# Computed lattice parameter c and mean nearest-neighbour distance of selected crystals of space group I4/mcm that contain oxygen

The table lists the lattice parameter c and mean nearest-neighbour distance of 8 crystals of space group I4/mcm that contain oxygen, calculated with PBE in GPAW 26.7.0.

```
crystal    c (Å)  mean nearest-neighbour distance (Å)
SrCu2P2O6   6.76                                 1.75
CaTiO3      7.84                                 2.06
SrTiO3      7.90                                 2.11
SrHfO3      8.36                                 2.20
SrZrO3      8.38                                 2.21
YAlO3       7.48                                 1.98
PbTiO3      7.96                                 2.13
PbZrO3      8.41                                 2.22
```

Without exception, the crystals stand in the same order whether ranked by lattice parameter c or by mean nearest-neighbour distance. PbZrO3 has the largest lattice parameter c in the table, 8.41 Å, and SrCu2P2O6 has the smallest, 6.76 Å. The series SrTiO3 7.90 Å, SrZrO3 8.38 Å, SrHfO3 8.36 Å differs in only one element, taken further down the same group each time, but the lattice parameter c does not follow a single direction.